# Results for crystals of space group Pm-3m: band gap and effective electron mass

The following table holds calculated values of the band gap and effective electron mass for 12 crystals of space group Pm-3m. The calculations were done with GLLB-SC in GPAW 26.7.0. The calculations were done on structures that had previously been relaxed with PBEsol.

| crystal | band gap (eV) | electron mass (mₑ) |
|---|---|---|
| Mg3CdO4 | 2.97 | 0.316 |
| Ca3SbN | 1.64 | 0.247 |
| CdPb3F8 | 6.80 | 2.323 |
| Ba3CdF8 | 8.83 | 0.789 |
| Ba4TeS3 | 3.62 | 0.427 |
| BaSr3F8 | 12.16 | 0.561 |
| Sr3CaS4 | 4.78 | 0.444 |
| Mg3SbH3 | 3.70 | 0.311 |
| Sr4TeS3 | 4.23 | 0.416 |
| K3AuO | 2.96 | 0.534 |
| Ca3PN | 2.43 | 0.365 |
| Mg3AsH3 | 4.41 | 0.324 |

The band gap is largest for BaSr3F8 (12.16 eV) and smallest for Ca3SbN (1.64 eV). A tendency can be seen for the band gap to be larger where the effective electron mass is larger. Against this tendency, K3AuO has a larger effective electron mass than Mg3AsH3 (0.534 mₑ against 0.324 mₑ) and still a smaller band gap (2.96 eV against 4.41 eV).